## Data on crystals that contain sulfur: density of states near the Fermi level and Fermi velocity

The density of states near the Fermi level and Fermi velocity of the 7 crystals that contain sulfur in the following table are calculated values, obtained with LDA as implemented in ABINIT 10.8.3. The crystal structures used here had been relaxed beforehand with PBE+D3(BJ). The mean atomic mass needs no calculation of the crystal and is obtained from the formula alone.

```
crystal  structure  DOS within 0.2 eV of the Fermi level (states/eV per atom)  mean Fermi velocity (×10⁵ m/s)  mean atomic mass (u)
TiS2     CdI2 type                                                        0.2                           3.584                 37.33
NbS2           R3m                                                        0.9                           2.554                 52.34
NbS2     CdI2 type                                                        0.5                           4.908                 52.34
MoS2     CdI2 type                                                        0.4                           3.943                 53.36
TaS2           R3m                                                        0.7                           2.777                 81.69
TaS2     CdI2 type                                                        0.5                           5.554                 81.69
TaTeS          R3m                                                        1.0                           2.192                113.54
```

- Of all the crystals in the table, TaTeS shows the highest density of states near the Fermi level (1.0 states/eV per atom) and TiS2 the lowest (0.2 states/eV per atom).
- The Fermi velocity and the density of states near the Fermi level tend to move in opposite directions: where the Fermi velocity is higher, the density of states near the Fermi level is mostly lower.
- TaS2 (CdI2 type) and TiS2 go against this: TaS2 (CdI2 type) has the higher Fermi velocity of the two (5.554 ×10⁵ m/s against 3.584 ×10⁵ m/s), yet its density of states near the Fermi level is higher (0.5 states/eV per atom against 0.2 states/eV per atom).